**Crystals that contain germanium: computed volume per atom, density and density of states near the Fermi level**

Using GPAW 26.7.0 at the revPBE level, we obtain the volume per atom, density and density of states near the Fermi level of 12 crystals that contain germanium, listed in the table.

<table>
<tr><th>crystal</th><th>structure</th><th>volume per atom (Å³)</th><th>density (g/cm³)</th><th>DOS within 0.2 eV of the Fermi level (states/eV per atom)</th></tr>
<tr><td>Si3GeC2</td><td>I-4m2</td><td>13.661</td><td>3.665</td><td>0.20</td></tr>
<tr><td>Si2GeC</td><td>R3m</td><td>15.732</td><td>3.716</td><td>0.22</td></tr>
<tr><td>YAl2Ge2</td><td>P-3m1</td><td>21.481</td><td>4.455</td><td>0.31</td></tr>
<tr><td>Ge2Sn</td><td>P3m1</td><td>28.570</td><td>5.114</td><td>0.08</td></tr>
<tr><td>Si2Ge2PbC</td><td>P3m1</td><td>21.451</td><td>5.427</td><td>0.07</td></tr>
<tr><td>Ge2C</td><td>P3m1</td><td>15.862</td><td>5.488</td><td>0.23</td></tr>
<tr><td>GeSn2C</td><td>R3m</td><td>23.200</td><td>5.763</td><td>0.19</td></tr>
<tr><td>YGe2Pb2</td><td>P-3m1</td><td>29.823</td><td>7.223</td><td>0.37</td></tr>
<tr><td>TaGe</td><td>zinc blende</td><td>25.536</td><td>8.245</td><td>0.86</td></tr>
<tr><td>MoGe2</td><td>I4/mmm</td><td>15.529</td><td>8.598</td><td>0.26</td></tr>
<tr><td>TaGe</td><td>P6_3/mmc</td><td>22.597</td><td>9.317</td><td>0.86</td></tr>
<tr><td>PtGe</td><td>zinc blende</td><td>22.660</td><td>9.809</td><td>0.45</td></tr>
</table>

The density of states near the Fermi level and the density tend to move together: where the density of states near the Fermi level is higher, the density is usually higher too. A case that does not fit is the comparison of YAl2Ge2 (density of states near the Fermi level 0.31 states/eV per atom, density 4.455 g/cm³) with GeSn2C (density of states near the Fermi level 0.19 states/eV per atom, density 5.763 g/cm³), where the higher density of states near the Fermi level is accompanied by a lower density. A further exception appears for Si3GeC2 and Si2Ge2PbC. Although Si3GeC2 has the higher density of states near the Fermi level, with 0.20 states/eV per atom against 0.07 states/eV per atom for Si2Ge2PbC, the calculation gives Si3GeC2 a density of 3.665 g/cm³, which is lower than the 5.427 g/cm³ of Si2Ge2PbC. The method revPBE usually gives volumes slightly larger than measured, and so densities slightly too low.